Calculations with PBE+D3(BJ) in SIESTA gave the volume per atom, Poisson's ratio, shear modulus and longitudinal speed of sound shown here. The set covers 7 crystals of three elements.

| crystal | structure | volume per atom (Å³) | Poisson's ratio | shear modulus (GPa) | longitudinal speed of sound (km/s) |
|---|---|---|---|---|---|
| Ga4AsP3 | P-43m | 21.20 | 0.2363 | 47 | 5.57 |
| Cs2CdCl4 | I4/mmm | 33.64 | 0.3371 | 8 | 3.02 |
| Mg3Ag2Te4 | P-43m | 30.85 | 0.4043 | 9 | 3.34 |
| Mg2AsCl | R3m | 26.07 | 0.3574 | 9 | 3.91 |
| Al2SbAs | P3m1 | 26.25 | 0.2734 | 33 | 5.16 |
| CdZnS2 | P3m1 | 22.46 | 0.3491 | 23 | 4.74 |
| Ga2AsP | P-4m2 | 21.87 | 0.2429 | 46 | 5.41 |

The volume per atom spans from 21.20 Å³ for Ga4AsP3 to 33.64 Å³ for Cs2CdCl4. In most cases, where the longitudinal speed of sound is higher, the volume per atom is smaller.

Compare Al2SbAs and Mg2AsCl. Al2SbAs has the higher longitudinal speed of sound, 5.16 km/s against 3.91 km/s. Its volume per atom, 26.25 Å³, is still larger than the 26.07 Å³ of Mg2AsCl. Mean volume per atom: 23.85 Å³ for the 4 crystals that contain arsenic, 28.98 Å³ for the others.